These are my PET-OMat-S results from UPET 0.3.1 for 8 crystals with the Heusler structure, listing the volume per atom and density of each.

| crystal | volume per atom (Å³) | density (g/cm³) |
|---|---|---|
| AlFeCo2 | 11.5 | 7.229 |
| TiAlRu2 | 14.1 | 8.150 |
| GaFeCo2 | 11.7 | 8.639 |
| InFeCo2 | 13.3 | 8.996 |
| Eu2HgBi | 31.8 | 9.319 |
| InAg2Au | 18.9 | 11.602 |
| Hf2NiRu | 16.6 | 12.920 |
| MnAlPt2 | 14.8 | 13.203 |

Crystals with a larger volume per atom mostly have a higher density as well, though not in every case. It doesn't hold for every pair. For Eu2HgBi I get a volume per atom of 31.8 Å³ and a density of 9.319 g/cm³, for MnAlPt2 a volume per atom of 14.8 Å³ and a density of 13.203 g/cm³, so Eu2HgBi has the larger volume per atom but its density is lower. The density follows from the mean atomic mass over the volume per atom. In u and Å³, that ratio times 1.6605 is the density in g/cm³.